### Films that contain copper: calculated surface energy, work function and density of states near the Fermi level

For 12 films that contain copper, we calculated the surface energy, work function and density of states near the Fermi level using PBEsol as implemented in Quantum ESPRESSO, and the results are collected here.

| crystal | crystal structure | film | surface energy (J/m²) | work function (eV) | DOS within 0.2 eV of the Fermi level (states/eV per atom) |
|---|---|---|---|---|---|
| CuSe(110) | zinc blende | 9.6 Å | 0.46 | 5.655 | 0.761 |
| CuSe2(010) | Pnnm | 9.2 Å | 0.25 | 5.101 | 0.504 |
| CuSnO2(100) | P4/nmm | 5.7 Å | 0.54 | 4.758 | 0.397 |
| Al3CoCu(11-20) | P3m1 | 6.1 Å | 1.79 | 4.728 | 0.545 |
| AlCu2Ag2(110) | I4mm | 8.4 Å | 1.28 | 4.642 | 0.377 |
| Cu2AgAuSn2(100) | I4mm | 6.2 Å | 0.93 | 4.452 | 0.329 |
| TiAlCoCu(110) | P4mm | 4.0 Å | 1.84 | 4.352 | 0.849 |
| TiCu2AgW(110) | I4mm | 5.7 Å | 2.17 | 4.331 | 1.218 |
| CuAuTe(010) | Cmcm | 8.9 Å | 0.30 | 4.271 | 0.348 |
| CoCuSi2(010) | Pmc2_1 | 5.7 Å | 1.90 | 4.130 | 0.632 |
| Zr3Cu2Rh(100) | Cmmm | 9.1 Å | 1.74 | 3.784 | 1.154 |
| Hf2NiCu(010) | Amm2 | 8.1 Å | 2.08 | 3.727 | 0.977 |

The density of states near the Fermi level and the surface energy broadly rise together: where the density of states near the Fermi level is higher, the surface energy is mostly higher. An exception appears for CuSe2(010) and Cu2AgAuSn2(100), where CuSe2(010) has the higher density of states near the Fermi level (0.504 states/eV per atom against 0.329 states/eV per atom) but a lower surface energy (0.25 J/m² against 0.93 J/m²). CuSe(110) and AlCu2Ag2(110) do not follow the tendency either, since CuSe(110) has the higher density of states near the Fermi level (0.761 states/eV per atom vs. 0.377 states/eV per atom) while its surface energy is lower than that of AlCu2Ag2(110) (0.46 J/m² vs. 1.28 J/m²). At the two ends of the density of states near the Fermi level range sit TiCu2AgW(110), with 1.218 states/eV per atom, and Cu2AgAuSn2(100), with 0.329 states/eV per atom.